Below are the density of states near the Fermi level, change in volume per atom and distance to the site's neighbours of 11 point defects in crystals that contain silicon. All values come from PBE calculations run in VASP 6.6.1.

\begin{tabular}{lrrrrr}
\hline
crystal & crystal structure & defect & DOS within 0.4 eV of the Fermi level (states/eV per atom) & change in volume (\%) & mean distance to neighbours (Å) \\
\hline
TiNiSi2 & P4/mmm & Pd-doped, cell of 32 atoms & 0.523 & 1.549 & 2.71 \\
Ti2Mo2SiC3 & P6\_3/mmc & 25\% Hf & 0.393 & 2.267 & 2.28 \\
WSiC2 & P6\_3mc & 12.5\% Ga & 0.383 & 1.530 & 2.08 \\
Ta5Si3 & I4/mcm & 16.7\% Ge & 0.376 & 0.846 & 2.63 \\
NiPt4Si5 & P3m1 & 6.67\% Al & 0.366 & 0.151 & 2.59 \\
NiPt3Si4 & Pm & 8.33\% Ga & 0.319 & 0.687 & 2.67 \\
NiSi2 & fluorite & 12.5\% Zn & 0.318 & 3.573 & 2.48 \\
WSiGe & Cm & 16.7\% Bi & 0.273 & 4.724 & 2.83 \\
Si3C & P-4m2 & 8.33\% Al & 0.205 & 0.347 & 2.35 \\
PtIrSi2 & P2\_1/m & 6.25\% Ga & 0.176 & 0.492 & 2.58 \\
Si2GeC & Pmn2\_1 & 25\% B & 0.097 & 1.820 & 2.00 \\
\hline
\end{tabular}

Comparing the change in volume per atom with the density of states near the Fermi level across the table shows no clear pattern. For the change in volume per atom, the range runs from 0.151 % for NiPt4Si5 with 6.67% Al up to 4.724 % for WSiGe with 16.7% Bi.